Table of maximum gap near the Fermi level, maximum shift of a host atom and outward shift of the neighbours for point defects in crystals that contain gallium

For 7 point defects in crystals that contain gallium, the table gives the maximum gap near the Fermi level, maximum shift of a host atom and outward shift of the neighbours as calculated with PBEsol using GPAW 26.7.0.

<table>
<tr><th>crystal</th><th>crystal structure</th><th>defect</th><th>max. gap near the Fermi level (eV)</th><th>max. shift of a host atom (Å)</th><th>mean outward shift of neighbours (Å)</th></tr>
<tr><td>AlGa4As5</td><td>R3m</td><td>Al-on-Ga antisite (site 3 of 4), cell of 40 atoms</td><td>0.62</td><td>0.01</td><td>−0.005</td></tr>
<tr><td>ScAl2GaSe6</td><td>R3</td><td>Ga-on-Al antisite (site 1 of 2), cell of 40 atoms</td><td>0.59</td><td>0.05</td><td>0.030</td></tr>
<tr><td>Ga2TeSe</td><td>–</td><td>Se-on-Te antisite, sheet, cell of 36 atoms</td><td>1.37</td><td>0.07</td><td>−0.054</td></tr>
<tr><td>Ga2CS</td><td>Cm</td><td>C vacancy, +3.6% biaxial strain in the (10-10) plane, cell of 31 atoms</td><td>0.63</td><td>0.26</td><td>0.037</td></tr>
<tr><td>AlGa6SbAs6</td><td>Cm</td><td>Ga vacancy (site 2 of 6), cell of 27 atoms</td><td>0.34</td><td>0.33</td><td>−0.282</td></tr>
<tr><td>GaBSbAs</td><td>R3m</td><td>As vacancy, cell of 27 atoms</td><td>0.43</td><td>0.54</td><td>0.152</td></tr>
<tr><td>CsGaTe2</td><td>C2/c</td><td>Te vacancy (site 5 of 5), cell of 31 atoms</td><td>1.05</td><td>0.56</td><td>−0.046</td></tr>
</table>

Of the crystals listed, the Te vacancy in CsGaTe2 has the largest maximum shift of a host atom, at 0.56 Å, and the Al-on-Ga antisite in AlGa4As5 the smallest, at 0.01 Å. In this table, the maximum gap near the Fermi level and the maximum shift of a host atom show no clear relation. Averaged over the 3 crystals that contain aluminium, the maximum shift of a host atom is 0.13 Å, against 0.36 Å for the rest.